### Computed band gap, mean nearest-neighbour distance and density of crystals that contain magnesium

In this experiment 6 crystals that contain magnesium were calculated with LDA+U in VASP, and their band gap, mean nearest-neighbour distance and density are set out below. The mean atomic mass is not a calculated result. It follows directly from the chemical formula.

| crystal | band gap (eV) | mean atomic mass (u) | mean nearest-neighbour distance (Å) | density (g/cm³) |
|---|---|---|---|---|
| MgIn3 (Cu3Au type) | 0.0 | 92 | 3.19 | 6.7 |
| CaMgZn4As4 (P2/m) | 0.2 | 63 | 2.52 | 5.6 |
| MgGeO2 (R-3m) | 0.9 | 32 | 2.17 | 4.9 |
| MgO (rock salt) | 5.0 | 20 | 2.08 | 3.7 |
| CaMgO2 (R-3m) | 4.2 | 24 | 2.19 | 3.6 |
| Mg2TeS (P-4m2) | 1.6 | 52 | 2.53 | 3.2 |

The largest mean nearest-neighbour distance belongs to MgIn3 (3.19 Å) and the smallest to MgO (2.08 Å). Sorting the table by mean nearest-neighbour distance shows the mean atomic mass increasing for the most part. The tendency fails for CaMgO2 relative to MgGeO2: the mean nearest-neighbour distance is larger for CaMgO2 (2.19 Å, as against 2.17 Å), whereas the mean atomic mass is lower (24 u, as against 32 u).